This table covers 12 crystals of space group Pmc2_1. Their density, bulk modulus, Young's modulus and mean nearest-neighbour distance were calculated in MACE 0.3.16 at the MACE-MPA-0 level.

```
crystal    density (g/cm³)  bulk modulus (GPa)  Young's modulus (GPa)  mean nearest-neighbour distance (Å)
ZrHfSi2                7.8                 155                    255                                 2.58
ZrTaSi2                8.3                 173                    254                                 2.54
ZrNbSi2                6.0                 169                    246                                 2.55
CoPtSi2                9.6                 187                    221                                 2.30
ZrVSi2                 5.2                 132                    207                                 2.49
MnFeW2Si4              9.3                 155                    174                                 2.39
BaSc2ZrO6              5.2                 149                    171                                 2.16
PdPtGe2               11.1                 128                    114                                 2.52
SiGe                   3.8                  78                    112                                 2.39
Ca2ZrHfS6              4.1                  53                     67                                 2.58
InAgSnO4               7.1                  98                     55                                 2.15
Zn2AgBiO4              7.5                  70                     42                                 2.09
```

On the whole, entries whose Young's modulus is higher also show a higher bulk modulus. Despite a Young's modulus of 255 GPa, higher than the 221 GPa of CoPtSi2, ZrHfSi2 has a bulk modulus of 155 GPa, which is lower than the 187 GPa of CoPtSi2. Mean Young's modulus: 210 GPa for the 7 crystals that contain silicon, 90 GPa for the others.